This table gives calculated values of the mean nearest-neighbour distance, density and formation energy for 9 crystals of space group Pmn2_1. The calculations were carried out with MACE-MPA-0 in MACE 0.3.16.

```
crystal,mean nearest-neighbour distance (Å),density (g/cm³),formation energy (eV/atom)
CuAgPdSn,2.78,9.90,-0.17
In2SbAs,2.73,5.39,-0.17
InPt2As,2.61,13.04,-0.40
Fe3NiP2,2.20,7.36,-0.48
AlNiPtAs,2.47,9.73,-0.50
MgZnTe2,2.73,4.44,-0.69
Li2CdSiO4,1.81,3.90,-2.32
Sc2ZrPbO6,2.14,6.23,-3.08
YScO3,2.18,5.02,-3.53
```

Although Fe3NiP2 and YScO3 are almost equal in mean nearest-neighbour distance, at 2.20 Å and 2.18 Å, their formation energy differs markedly: -0.48 eV/atom against -3.53 eV/atom. The mean nearest-neighbour distance and the formation energy tend to rise together: most crystals with a larger mean nearest-neighbour distance also have a higher formation energy. Not every pair follows this rule. With 2.73 Å against 2.20 Å, MgZnTe2 has a larger mean nearest-neighbour distance than Fe3NiP2, but its formation energy is lower: -0.69 eV/atom compared with -0.48 eV/atom. A calculation of this kind does not reveal whether a crystal can be made. Some of the crystals considered here exist only on paper.